Crystals of space group Pm: formation energy and mean nearest-neighbour distance

For 11 crystals of space group Pm, the table gives formation energy and mean nearest-neighbour distance as calculated with PBEsol in VASP 6.6.1.

| crystal | formation energy (eV/atom) | mean nearest-neighbour distance (Å) |
|---|---|---|
| Si3Ge3Sb8 | 0.34 | 2.652 |
| Mg2In2HgSi | −0.03 | 2.800 |
| Pd2PtSnTe4 | −0.25 | 2.652 |
| MgCdHg2Te4 | −0.36 | 2.803 |
| Ni6Ir2Si7Ge | −0.59 | 2.309 |
| Ni3RuSi4 | −0.62 | 2.302 |
| Pd6Pt2Si7Ge | −0.64 | 2.434 |
| CoPt2RuSi4 | −0.72 | 2.348 |
| Hf2GeN4 | −1.09 | 1.943 |
| CrSnO5 | −1.44 | 1.793 |
| Sc2Br3Cl3 | −1.97 | 2.560 |

As a rule, where the mean nearest-neighbour distance is larger, the formation energy is higher too. Against this tendency, Sc2Br3Cl3 has a larger mean nearest-neighbour distance than Ni3RuSi4 (2.560 Å against 2.302 Å) and yet a lower formation energy (−1.97 eV/atom against −0.62 eV/atom). The mean formation energy is −0.38 eV/atom among the 6 crystals that contain silicon and −1.02 eV/atom among the rest.